## Crystals of space group R3m that contain antimony: volume per atom and lattice thermal conductivity at 300 K

The table below lists the volume per atom and lattice thermal conductivity at 300 K of 17 crystals of space group R3m that contain antimony, calculated with r2SCAN in the unnamed code.

| crystal | volume per atom (Å³) | lattice thermal conductivity at 300 K (W/(m K)) |
|---|---|---|
| In7Sb6As | 34.3 | 11 |
| In5Sb4As | 33.9 | 11 |
| Ga3In2Sb5 | 31.4 | 11 |
| Ga4In3Sb7 | 31.6 | 12 |
| Al2In3Sb5 | 32.8 | 13 |
| AlGa3InSb5 | 30.2 | 16 |
| Ga7Sb6As | 28.0 | 22 |
| Ga5SbAsP3 | 22.4 | 23 |
| Ga4SbAs2P | 23.6 | 24 |
| Al7Sb3As4 | 25.6 | 35 |
| Al2Ga3Sb5 | 29.1 | 35 |
| Al7Sb6As | 28.5 | 37 |
| Al5Sb4As | 28.1 | 38 |
| Al5SbAs3P | 23.6 | 38 |
| Al4SbAs2P | 23.8 | 40 |
| B7Sb2As2P3 | 14.0 | 150 |
| B5SbAs3P | 14.1 | 228 |

The series Al7Sb6As 37 W/(m K), Ga7Sb6As 22 W/(m K), In7Sb6As 11 W/(m K) differs in one element only, taken successively down its group. Along it, the lattice thermal conductivity at 300 K falls each time. On the whole, the lattice thermal conductivity at 300 K is lower where the volume per atom is larger. The trend does not hold everywhere. Compare Al5Sb4As and Ga5SbAsP3, with a volume per atom of 28.1 Å³ and 22.4 Å³ respectively. Although Al5Sb4As has the larger volume per atom, its lattice thermal conductivity at 300 K of 38 W/(m K) is higher than the 23 W/(m K) found for Ga5SbAsP3. The same is true of Al2Ga3Sb5 and Ga7Sb6As. With a volume per atom of 29.1 Å³, Al2Ga3Sb5 sits above Ga7Sb6As at 28.0 Å³, yet the lattice thermal conductivity at 300 K of Al2Ga3Sb5 (35 W/(m K)) is higher than that of Ga7Sb6As (22 W/(m K)). The 6 crystals that contain phosphorus have a mean lattice thermal conductivity at 300 K of 84 W/(m K), compared with 22 W/(m K) for the others.